For 16 crystals that contain molybdenum, I computed the density and volume per atom with the unnamed code at the HSE06 level, and the results are collected in the following table. The mean atomic mass follows directly from the formula and does not depend on the calculations.

| crystal | structure | density (g/cm³) | volume per atom (Å³) | mean atomic mass (u) |
|---|---|---|---|---|
| W3Mo | Fm-3m | 17.07 | 15.749 | 161.9 |
| WMo | CsCl type | 14.88 | 15.614 | 139.9 |
| TaMoN2 | P-6m2 | 12.30 | 10.289 | 76.2 |
| HfMo2 | cubic Laves | 11.51 | 17.813 | 123.5 |
| NbMo | CsCl type | 9.54 | 16.438 | 94.4 |
| MoN | NiAs type | 9.38 | 9.736 | 55.0 |
| TaWMo2Si4Ge4 | Imm2 | 9.25 | 14.358 | 80.0 |
| TaMoSi2Ge2 | Amm2 | 9.04 | 14.645 | 79.7 |
| NbMo2N3 | P6_322 | 9.02 | 10.030 | 54.5 |
| TaMo3CN3 | P3m1 | 8.94 | 12.136 | 65.4 |
| NbMoN2 | P-31m | 8.85 | 10.175 | 54.2 |
| NbMoN2 | P-6m2 | 8.78 | 10.249 | 54.2 |
| Nb5MoN6 | P-31m | 8.52 | 10.465 | 53.7 |
| VMoN2 | P-6m2 | 7.98 | 9.096 | 43.7 |
| MoP | WC type | 7.49 | 14.078 | 63.5 |
| MoO3 | Pnma | 4.60 | 12.985 | 36.0 |

A larger volume per atom usually goes together with a higher mean atomic mass in this table. Compared with MoN, MoO3 has a larger volume per atom, 12.985 Å³ against 9.736 Å³. Its mean atomic mass, however, is lower: 36.0 u for MoO3 and 55.0 u for MoN. The volume per atom increases steadily along VMoN2 9.096 Å³, NbMoN2 (P-6m2) 10.249 Å³, TaMoN2 10.289 Å³, where only one element changes, descending one group. Of the crystals in the table, 8 contain nitrogen. Their mean volume per atom is 10.272 Å³, compared with 15.210 Å³ for the remaining ones. Among these crystals, the volume per atom reaches its maximum of 17.813 Å³ for HfMo2 and its minimum of 9.096 Å³ for VMoN2.